The values of band gaps in this table are calculated, not measured. They come from HSE06@PBE runs in GPAW 26.7.0 for 9 crystals of space group P4_32_12. The geometries used here come from an earlier relaxation with PBEsol. The mean atomic mass is given for reference. It follows from the formula alone.

```
crystal  mean atomic mass (u)  band gap (eV)
HgP2                     87.5          1.948
Ge                       72.6          0.890
CdP2                     58.1          2.160
TeO2                     53.2          3.988
ZnP2                     42.4          2.157
SeO2                     37.0          3.652
SO2                      21.4          4.217
SiO2                     20.0          7.408
CO2                      14.7          9.021
```

Of all entries, CO2 shows the largest band gap (9.021 eV). The smallest band gap belongs to Ge (0.890 eV). In this table, the mean atomic mass tends to be lower where the band gap is larger.

HgP2 has a larger band gap than Ge, at 1.948 eV against 0.890 eV. Yet its mean atomic mass is higher, at 87.5 u against 72.6 u. In the series ZnP2 2.157 eV, CdP2 2.160 eV, HgP2 1.948 eV, one element moves down its group of the periodic table. The band gap does not change in one direction throughout. The mean band gap is 5.657 eV for the 5 crystals that contain oxygen. It is 1.789 eV for the remaining ones.